### Crystals of space group Pm-3m, calculated elastic constant C11, elastic constant C44 and formation energy

Below are elastic constant C11, elastic constant C44 and formation energy of 16 crystals of space group Pm-3m. All values were calculated in the unnamed code with PBE.

| crystal | C11 (GPa) | C44 (GPa) | formation energy (eV/atom) |
|---|---|---|---|
| Lu3PbS4 | 190.43 | 20.6 | -1.3496 |
| Zr3InN4 | 403.42 | 84.7 | -1.0930 |
| Hf3InN4 | 428.78 | 85.1 | -1.0325 |
| Mg3SnO | 122.36 | 48.8 | -1.0257 |
| Ti3InN4 | 425.58 | 137.7 | -0.9468 |
| Hf3NbC4 | 541.26 | 180.3 | -0.8968 |
| HfTa3C4 | 688.03 | 187.5 | -0.7540 |
| Sc3InB | 160.84 | 50.7 | -0.4060 |
| YB6 | 456.33 | 35.2 | -0.4041 |
| CdSn3Te4 | 104.56 | 14.1 | -0.2871 |
| ZnSn3Te4 | 109.82 | 14.6 | -0.2232 |
| Ge4Se3S | 160.95 | 31.7 | -0.2037 |
| GaFe3C | 429.44 | 67.5 | -0.0928 |
| LiNi3C | 314.78 | 29.5 | -0.0902 |
| Ni3HgC | 299.90 | 45.9 | 0.0863 |
| GaCd3C | 70.69 | 12.4 | 0.7273 |

Elastic constant C11 and elastic constant C44 tend to rise together. YB6 is an exception: its elastic constant C11 is higher than that of Zr3InN4 (456.33 GPa against 403.42 GPa), yet its elastic constant C44 is lower (35.2 GPa against 84.7 GPa).